The defect formation energy and gap between filled and empty levels of 7 point defects in crystals that contain aluminium were computed with PBEsol. CP2K was used for all runs, and the table shows the results.

| crystal | crystal structure | defect | defect formation energy (eV) | gap between filled and empty levels (eV) |
|---|---|---|---|---|
| Al2Ru | I4/mmm | Ru-on-Al antisite, −0.5% biaxial strain in the (001) plane, cell of 27 atoms | 0.832 | 0.000 |
| AlGa3In4N8 | P-4 | Ga vacancy (site 2 of 2), cell of 31 atoms | 7.048 | 0.000 |
| Al2GaAs3 | P3m1 | As vacancy (next to 1 Al and 3 Ga), cell of 23 atoms | 2.879 | 0.000 |
| YScAl4N6 | Cm | N vacancy (site 2 of 4), cell of 35 atoms | 4.672 | 0.000 |
| Al2AsP | R3m | As-on-Al antisite (next to 1 As and 3 P), cell of 28 atoms | 2.457 | 0.524 |
| AlGa4As4P | Cm | Al-on-Ga antisite (site 2 of 4), cell of 30 atoms | -0.251 | 1.002 |
| Y3Al2GaIn2N8 | Cm | Y-on-In antisite (site 2 of 2), cell of 32 atoms | -4.048 | 1.162 |

As a tendency, the defect formation energy is lower in crystals whose gap between filled and empty levels is larger. An exception to the trend: the As-on-Al antisite in Al2AsP has a larger gap between filled and empty levels than the Ru-on-Al antisite in Al2Ru (0.524 eV against 0.000 eV), but a higher defect formation energy (2.457 eV against 0.832 eV). The defects carry no charge. Their energies refer to the pure elements as the source and sink of atoms.